The table contains 19 crystals of space group Imm2 together with their minimum direct gaps, which were calculated with HSE06@PBE in GPAW. For the geometry, structures that had previously been relaxed with r2SCAN were used. No calculation was needed for the mean atomic mass, as it was obtained from the formula of each crystal.

| crystal | mean atomic mass (u) | minimum direct gap (eV) |
|---|---|---|
| Hg2PbTe2Se | 157.09 | 0.9 |
| AlGa4Sb5 | 91.47 | 0.9 |
| AlIn2As3 | 80.23 | 1.0 |
| Cd5SeS4 | 76.93 | 1.7 |
| BaSrSn2S6 | 65.47 | 0.6 |
| Si4Ge5Sn | 59.42 | 0.8 |
| Al2InAs2P | 58.27 | 2.0 |
| Al2GaAs2P | 50.75 | 2.4 |
| Si4GeSn | 50.61 | 0.9 |
| BaSrZr2O6 | 50.34 | 5.4 |
| HfSi2PbO8 | 47.49 | 3.2 |
| YAlInN3 | 45.45 | 2.4 |
| Si2SnPbO8 | 42.51 | 3.1 |
| SiGeSn2O8 | 38.84 | 3.6 |
| SiGe2SnO8 | 35.00 | 3.7 |
| MgZn2O3 | 33.84 | 3.3 |
| GaB2N3 | 22.23 | 4.6 |
| NaNO2 | 17.25 | 4.5 |
| Mg2SiH2O5 | 15.87 | 6.5 |

When the crystals were compared, those with a higher mean atomic mass mostly had a smaller minimum direct gap. The trend was broken by BaSrZr2O6 and MgZn2O3: although the mean atomic mass of BaSrZr2O6 (50.34 u) was higher than that of MgZn2O3 (33.84 u), its minimum direct gap (5.4 eV) was larger than that of MgZn2O3 (3.3 eV). Although the mean atomic mass of Si4GeSn (50.61 u) was very close to that of BaSrZr2O6 (50.34 u), the minimum direct gap was clearly different: 0.9 eV for Si4GeSn and 5.4 eV for BaSrZr2O6. Of all the crystals in the table, Mg2SiH2O5 had the largest minimum direct gap (6.5 eV), and BaSrSn2S6 had the smallest minimum direct gap (0.6 eV). The mean minimum direct gap was 4.2 eV for the 8 crystals that contain oxygen and 1.7 eV for the remaining ones.